The following table gives 11 point defects in crystals that contain ruthenium together with their distance to the site's neighbours and change in volume per atom, as obtained from PBEsol calculations run in the unnamed code.

| crystal | crystal structure | defect | mean distance to neighbours (Å) | change in volume (%) |
|---|---|---|---|---|
| RuB2 | Pmmn | Ag-doped, cell of 48 atoms | 2.268 | 0.860 |
| Co3IrRu | Cm | 14.3% Cu | 2.547 | -0.185 |
| Al4NiIr2Ru | R-3m | 3.57% Fe | 2.570 | -0.063 |
| Co3Ru2Si5 | P4/mmm | Ni-doped, cell of 40 atoms | 2.584 | 0.236 |
| TiAlRu2 | P4/mmm | 6.25% Ag | 2.694 | 0.834 |
| RuSi | P2_13 | Re-doped, cell of 32 atoms | 2.695 | 0.369 |
| Ru | hcp | Ta-doped, cell of 36 atoms | 2.697 | 0.846 |
| RuTeSe | Pmn2_1 | Bi-doped, cell of 24 atoms | 2.697 | 2.144 |
| ScRu | CsCl type | 12.5% Zr | 2.740 | 0.691 |
| Al3Ru2 | I4/mmm | Ga-doped, cell of 45 atoms | 2.770 | 0.015 |
| YRu2Si2 | I4/mmm | Hf-doped, cell of 25 atoms | 3.169 | -1.539 |

Hf-doped YRu2Si2 stands out with the largest distance to the site's neighbours in the table (3.169 Å), while the smallest distance to the site's neighbours belongs to Ag-doped RuB2 (2.268 Å). If you compare the distance to the site's neighbours with the change in volume per atom crystal by crystal, no clear trend appears. If we separate out the 3 crystals that contain silicon, their distance to the site's neighbours averages 2.816 Å, against 2.623 Å for the others.